Using GPAW with LDA, the minimum direct gap, density and volume per atom were calculated for 10 crystals that contain niobium. The table below shows what came out.

```
crystal       structure  minimum direct gap (eV)  density (g/cm³)  volume per atom (Å³)
NaNbN2             R-3m                     1.37              5.3                11.362
NaNbS2         P6_3/mmc                     1.44              4.4                16.940
NbFeSb     half-Heusler                     1.29              9.1                16.536
YNbSiGeS8         I-4m2                     0.76              3.6                20.939
NbGaO4             P2/c                     3.34              6.0                10.371
NbAlO4            P-4m2                     2.32              5.4                 9.423
LuNbO4         I4_1/amd                     4.06              6.9                13.359
ScNbO4            P-4m2                     2.26              5.6                10.024
LiNbS2         P6_3/mmc                     1.61              4.5                14.979
KNbS2          P6_3/mmc                     1.47              4.3                18.864
```

As a rule, crystals with a larger minimum direct gap have a smaller volume per atom, though the rule does not hold in every case. One exception is given by LuNbO4 and ScNbO4, with values of minimum direct gap of 4.06 eV and 2.26 eV and values of volume per atom of 13.359 Å³ and 10.024 Å³. Here the crystal with the larger minimum direct gap, LuNbO4, has the larger volume per atom. On average, the minimum direct gap is 2.99 eV for the 4 crystals that contain oxygen and 1.32 eV for all the others. We might expect a steady trend when one element moves down its group. In LiNbS2 1.61 eV, NaNbS2 1.44 eV, KNbS2 1.47 eV, however, the minimum direct gap goes up at some steps and down at others. The minimum direct gap spans a range from 0.76 eV for YNbSiGeS8 up to 4.06 eV for LuNbO4. These are the smallest and largest values in the table.